## Band gaps of crystals of three elements

The table gives the band gaps calculated for 10 crystals of three elements. The calculations were performed with VASP 6.6.1 at the DSH level. The atomic positions and cell parameters had been optimized with r2SCAN before these calculations were performed. Unlike the other columns, the mean atomic mass is determined by the composition alone and was not calculated.

```
crystal             mean atomic mass (u)  band gap (eV)
KTaO3 (Cmmm)                       53.61           4.74
AlAgSe2 (I-42d)                    73.20           2.88
AlAgTe2 (I-42d)                    97.51           2.33
CdSO4 (Cmcm)                       34.74           7.18
Rb2SeCl6 (Fm-3m)                   51.40           4.28
AlAgS2 (P6_3/mmc)                  49.74           3.01
Zn2TeSe (I-42d)                    84.33           2.59
AlAgSe2 (P6_3/mmc)                 73.20           2.06
KTaO3 (R-3)                        53.61           7.93
LiAlO2 (P4_12_12)                  16.48           8.94
```

Of all entries, LiAlO2 shows the largest band gap (8.94 eV) and AlAgSe2 (P6_3/mmc) the smallest (2.06 eV). A tendency for the band gap to be smaller in crystals whose mean atomic mass is higher can be seen in the table. A deviation is observed for KTaO3 (R-3) compared with AlAgS2. Its mean atomic mass is higher (53.61 u against 49.74 u), but its band gap (7.93 eV) is larger than that of AlAgS2 (3.01 eV). The 4 crystals that contain oxygen have a mean band gap of 7.20 eV, compared with 2.86 eV for the others.